## Calculated band gaps of crystals that contain oxygen

For 15 crystals that contain oxygen, the band gaps were calculated in GPAW with PBE+D3(BJ), and the table collects the results. The geometries used here came from an earlier relaxation with PBE. The mean atomic mass came from the formula, not from the calculations.

| crystal | structure | band gap (eV) | mean atomic mass (u) |
|---|---|---|---|
| Si3SnO8 | P2/m | 2.521 | 27.58 |
| BaPbO3 | Imma | 0.208 | 78.51 |
| Mg3ZnO4 | Pmmm | 2.820 | 25.29 |
| Al2O3 | Pnnm | 3.348 | 20.39 |
| Na5In3O4 | I4/mmm | 0.000 | 43.62 |
| GaInO3 | Pna2_1 | 1.439 | 46.51 |
| MgGa2O4 | R3m | 2.309 | 32.54 |
| Zn3Ga2GeO8 | Cm | 0.936 | 38.30 |
| Si2GeSnO8 | Pm | 1.786 | 31.29 |
| Cu2SnO3 | Cc | 0.222 | 48.97 |
| GeO2 | Fd-3m | 2.381 | 34.88 |
| MgGa2O4 | Imma | 2.386 | 32.54 |
| Li6BrClO2 | P4/mmm | 4.604 | 18.90 |
| CaCuSO | Pmmm | 0.000 | 37.92 |
| AlInO3 | R3 | 2.455 | 37.96 |

On the whole, the mean atomic mass fell as the band gap rose, though not in every case. One exception was GaInO3: its band gap was larger than that of CaCuSO (1.439 eV against 0.000 eV), yet its mean atomic mass was higher (46.51 u against 37.92 u).

PBE+D3(BJ) usually gives band gaps below the measured ones.